Selenium vacancies compared by gap between filled and empty levels, maximum shift of a host atom and outward shift of the neighbours

The table lists the gap between filled and empty levels, maximum shift of a host atom and outward shift of the neighbours of 7 selenium vacancies, all calculated with PBEsol in VASP.

| crystal | crystal structure | defect | gap between filled and empty levels (eV) | max. shift of a host atom (Å) | mean outward shift of neighbours (Å) |
|---|---|---|---|---|---|
| ZnSe | zinc blende | Se vacancy, cell of 31 atoms | 1.76 | 0.4 | -0.38 |
| MgCd3Te2Se2 | Pm | Se vacancy (next to 4 Cd), cell of 31 atoms | 1.12 | 0.9 | -0.08 |
| Cd6TeSe5 | R3 | Se vacancy (site 3 of 3), cell of 23 atoms | 0.99 | 0.7 | -0.33 |
| Cd3TeSeS | P3m1 | Se vacancy, −1.5% biaxial strain in the (0001) plane, cell of 23 atoms | 0.33 | 0.9 | -0.26 |
| Se | P3_121 | Se vacancy, −1% biaxial strain in the (0001) plane, cell of 26 atoms | 0.00 | 0.3 | -0.21 |
| Bi2SeO2 | I4/mmm | Se vacancy, cell of 24 atoms | 0.00 | 0.0 | 0.01 |
| ZrHf2Se6 | – | Se vacancy (next to 2 Hf and 1 Zr), sheet, cell of 26 atoms | 0.00 | 0.3 | 0.32 |

The table shows a tendency for the outward shift of the neighbours to drop as the gap between filled and empty levels rises. An exception appears between the Se vacancy in MgCd3Te2Se2 (gap between filled and empty levels 1.12 eV, outward shift of the neighbours -0.08 Å) and the Se vacancy in Cd3TeSeS (gap between filled and empty levels 0.33 eV, outward shift of the neighbours -0.26 Å). The gap between filled and empty levels is larger for the Se vacancy in MgCd3Te2Se2, but its outward shift of the neighbours is larger.